Computed effective electron mass, band gap and effective hole mass across crystals of three elements

The values below are effective electron mass, band gap and effective hole mass of 9 crystals of three elements, computed with r2SCAN as implemented in VASP 6.6.1. Before these calculations, all structures had been relaxed with r2SCAN+rVV10.

| crystal | structure | electron mass (mₑ) | band gap (eV) | hole mass (mₑ) |
|---|---|---|---|---|
| Ge2Sb2Se5 | P-3m1 | 0.164 | 0.339 | 0.19 |
| As2Te2Se | R-3m | 0.100 | 0.596 | 0.26 |
| Sr3PbO4 | Amm2 | 0.877 | 2.224 | 0.31 |
| ZnPbS2 | P3m1 | 0.449 | 0.998 | 0.58 |
| Pb2OF2 | C2/m | 0.596 | 3.158 | 0.78 |
| MgSnO2 | P4/nmm | 0.602 | 2.299 | 1.01 |
| CdH2O2 | P-3m1 | 0.331 | 2.239 | 1.14 |
| In2Ge2O5 | P-3m1 | 0.206 | 0.489 | 1.21 |
| Ge3Sn5O8 | P4mm | 0.257 | 0.324 | 2.94 |

Where the effective electron mass is larger, the band gap is usually larger too. Compare Ge3Sn5O8 and As2Te2Se: the effective electron mass is 0.257 mₑ for Ge3Sn5O8 and 0.100 mₑ for As2Te2Se, yet the band gap of Ge3Sn5O8, 0.324 eV, is smaller than that of As2Te2Se, 0.596 eV.

Averaged over the 3 crystals that contain germanium, the band gap is 0.384 eV, compared with 1.919 eV for the rest. The band gap ranges from 0.324 eV for Ge3Sn5O8 to 3.158 eV for Pb2OF2.